We look at 14 crystals of space group R-3m. Their Young's modulus and elastic constant C12 were calculated with PET-OMat-S. The code was UPET.

```
crystal     Young's modulus (GPa)  C12 (GPa)
VAgTe2                         23         37
Li4InAgSn2                     36         25
Mg6BiAs3                       48         29
LiYTe2                         48         19
Sc2AlAg5                       53         71
Li2NiAg4Pt                     57         71
TiSn3S8                        62         21
AlCoAg2                        85         99
In2Ni3                        124         88
Co3Ge2S2                      160         68
FeCoSi4                       160         90
YSc2Ga2N5                     179        124
TaNbW2Mo4                     273        175
Ta2Re3                        338        202
```

As a rule, a higher Young's modulus comes with a higher elastic constant C12. The rule is not strict. Compare TiSn3S8 with VAgTe2. TiSn3S8 has the higher Young's modulus: 62 GPa against 23 GPa. Its elastic constant C12 is lower, though: 21 GPa against 37 GPa. A further exception is Co3Ge2S2 compared with AlCoAg2. Co3Ge2S2 has a higher Young's modulus (160 GPa vs. 85 GPa), but its elastic constant C12 is lower (68 GPa vs. 99 GPa). Group the crystals. 5 of them contain silver, with a mean Young's modulus of 51 GPa. The others give a mean of 155 GPa. The highest Young's modulus in the table belongs to Ta2Re3. The lowest belongs to VAgTe2.